Calculated Poisson's ratio, transverse speed of sound and elastic constant C12 of crystals with the cubic Laves structure that contain cobalt

Calculated Poisson's ratio, transverse speed of sound and elastic constant C12 for 7 crystals with the cubic Laves structure that contain cobalt are given in the table. The calculations used PBEsol as implemented in the unnamed code.

```
crystal	Poisson's ratio	transverse speed of sound (km/s)	C12 (GPa)
ScCo2	0.2272	2.979	58.58
ThCo2	0.3793	1.823	142.68
ZrCo2	0.2926	3.371	154.48
Co2Mo	0.2820	3.686	188.08
NbCo2	0.2856	3.697	189.77
TaCo2	0.2808	3.209	193.49
Co2W	0.2789	3.384	226.15
```

The elastic constant C12 and the Poisson's ratio vary largely independently of each other in these data. ScCo2 shows the lowest Poisson's ratio (0.2272), and ThCo2 the highest (0.3793).